This table gives the band gaps of 10 crystals of space group Cm that contain selenium, as obtained from r2SCAN+rVV10 calculations carried out in the unnamed plane-wave code. We did not relax the structures again. They had already been relaxed with rVV10. Unlike the other columns, the mean atomic mass does not come from the calculations but simply from the formula.

| crystal | band gap (eV) | mean atomic mass (u) |
|---|---|---|
| Ge3Sn2Pb3Te2Se6 | 1.0 | 112.9 |
| GeSn2Pb5Te2Se6 | 1.0 | 129.7 |
| Ge5Sn2PbTe2Se6 | 0.9 | 96.0 |
| ZnSiSe3 | 0.7 | 66.1 |
| Mo2Te2SeS | 0.6 | 93.0 |
| GeSb2Te2Se2 | 0.2 | 104.2 |
| Sn2Pb2Te3Se3 | 0.0 | 127.2 |
| Sn2Te2SeS | 0.0 | 100.6 |
| Ge2Pb2Te3Se3 | 0.0 | 117.9 |
| Si2Pb2Te3Se3 | 0.0 | 109.0 |

The mean atomic mass does not follow the band gap in any obvious way here. Calculations of this kind do not show whether all of these crystals can be made, and some of them exist only on paper.